This table covers 12 films with (010) faces. Their minimum direct gap and electron affinity come from rev-vdW-DF2 calculations run in CP2K 2026.2. Before these calculations, all structures had been relaxed with r2SCAN.

| crystal | crystal structure | film | minimum direct gap (eV) | electron affinity (eV) |
|---|---|---|---|---|
| Al2GaAsP2(010) | Imm2 | 5.9 Å | 0.6 | 5.199 |
| GaAlN2(010) | Cm | 6.3 Å | 2.3 | 3.739 |
| Sc3In2N5(010) | Immm | 6.8 Å | 1.2 | 3.019 |
| ScAl5N6(010) | C2/m | 13.2 Å | 1.0 | 3.839 |
| MgSiN2(010) | Pna2_1 | 6.5 Å | 3.0 | 3.045 |
| AlGa3PN3(010) | Cm | 5.0 Å | 1.3 | 4.259 |
| TaTlS3(010) | Pnma | 3.5 Å | 1.3 | 5.211 |
| Sr3As4(010) | Fdd2 | 4.4 Å | 1.1 | 2.490 |
| Al4GaSb5(010) | Imm2 | 10.9 Å | 1.1 | 4.243 |
| LiInSe2(010) | Pna2_1 | 8.4 Å | 1.8 | 4.308 |
| Y2Si2O7(010) | P2_1/c | 16.2 Å | 4.1 | 2.577 |
| BaTiAg2S4(010) | I222 | 3.5 Å | 1.8 | 4.284 |

The electron affinity and the minimum direct gap vary here without an evident connection. The electron affinity barely differs between Sc3In2N5(010) (3.019 eV) and MgSiN2(010) (3.045 eV), while the minimum direct gap does: 1.2 eV against 3.0 eV.